Consider 11 sheets that contain selenium. For each of them, ionisation energy and electron affinity were calculated with HSE06, using VASP 6.6.1, and the results are collected in the table. All geometries come from an earlier relaxation with r2SCAN.

| crystal | ionisation energy (eV) | electron affinity (eV) |
|---|---|---|
| WTeSe | 5.178 | 3.49 |
| Mo2TeSe2S | 5.668 | 3.80 |
| Mo2SeS3 | 6.178 | 4.11 |
| Pt3Te2Se2S2 | 5.532 | 4.25 |
| Bi5SbSe9 | 6.136 | 4.95 |
| SnSe2 | 6.582 | 5.07 |
| HfTiSe2S2 | 6.041 | 5.14 |
| GeSnSe2S2 | 6.488 | 5.34 |
| Nb2WMoSe8 | 5.776 | 5.43 |
| Zr2SeS3 | 7.314 | 5.51 |
| HfSnSe3S | 6.536 | 6.03 |

Of all entries, HfSnSe3S shows the largest electron affinity (6.03 eV), while WTeSe shows the smallest (3.49 eV). As a rule, though not without exceptions, a higher ionisation energy goes together with a larger electron affinity in this table. Mo2SeS3 runs against this trend. Its ionisation energy is higher than that of Nb2WMoSe8 (6.178 eV against 5.776 eV), yet its electron affinity is smaller (4.11 eV against 5.43 eV). Turning to SnSe2 and GeSnSe2S2, we meet another exception. The ionisation energy is higher for SnSe2 (6.582 eV) than for GeSnSe2S2 (6.488 eV), yet the electron affinity of SnSe2 is smaller, at 5.07 eV compared with 5.34 eV for GeSnSe2S2. Splitting the table helps. For the 3 crystals that contain tellurium, the mean electron affinity is 3.85 eV, and for the remaining ones it is 5.20 eV.